Results for crystals that contain germanium: bulk modulus, elastic constant C13 and elastic constant C33

Listed are 7 crystals that contain germanium with their bulk modulus, elastic constant C13 and elastic constant C33, as calculated in VASP with HSE06.

```
crystal             bulk modulus (GPa)  C13 (GPa)  C33 (GPa)
SiGe (P6_3mc)                       85         30     198.15
Zr2SiGeO8 (I-4m2)                  221        152     468.38
ZrHfSiGeO8 (I-4m2)                 227        153     483.93
SiGeSn2O8 (I-4m2)                  219        153     450.35
ZrSiGeSnO8 (I-4m2)                 211        152     471.48
CdGeP2 (I-42d)                      75         58     102.36
Hf2SiGeO8 (I-4m2)                  233        154     493.36
```

Where the elastic constant C33 was higher, the bulk modulus was mostly higher too. ZrSiGeSnO8 and Zr2SiGeO8 did not fit the tendency. ZrSiGeSnO8 had the higher elastic constant C33, 471.48 GPa against 468.38 GPa, and still the lower bulk modulus, 211 GPa against 221 GPa. The highest bulk modulus was found for Hf2SiGeO8, at 233 GPa. The lowest bulk modulus was that of CdGeP2, at 75 GPa. A mean bulk modulus of 220 GPa was found for the 3 crystals that contain zirconium, and of 153 GPa for the others.